### Calculated elastic constant C44, longitudinal speed of sound and elastic constant C12 for crystals of three elements

Listed here are 7 crystals of three elements together with their elastic constant C44, longitudinal speed of sound and elastic constant C12, each obtained from an r2SCAN calculation in VASP.

\begin{tabular}{lrrr}
\hline
crystal & C44 (GPa) & longitudinal speed of sound (km/s) & C12 (GPa) \\
\hline
MgGeP2 (I-42d) & 51.3 & 6.33 & 51.4 \\
BaWO3 (cubic perovskite) & 83.2 & 6.06 & 118.1 \\
AlAgS2 (P3m1) & 21.7 & 5.40 & 54.7 \\
CrAgS2 (R3m) & 21.8 & 5.06 & 49.6 \\
GaInAs2 (R3m) & 31.9 & 4.49 & 37.7 \\
GaInSb2 (P3m1) & 21.5 & 3.81 & 30.4 \\
NbCu3Te4 (I-42m) & 14.1 & 3.50 & 51.8 \\
\hline
\end{tabular}

There is a broad tendency for the longitudinal speed of sound to follow the elastic constant C44, so that a higher elastic constant C44 mostly comes with a higher longitudinal speed of sound. Compare GaInAs2 with AlAgS2. The former has the higher elastic constant C44, 31.9 GPa against 21.7 GPa, but its longitudinal speed of sound is lower, 4.49 km/s against 5.40 km/s. Of the crystals in the table, MgGeP2 has the highest longitudinal speed of sound, at 6.33 km/s, and NbCu3Te4 has the lowest, at 3.50 km/s. Although CrAgS2 and GaInSb2 are almost equal in elastic constant C44 (21.8 GPa and 21.5 GPa), they differ markedly in longitudinal speed of sound (5.06 km/s and 3.81 km/s).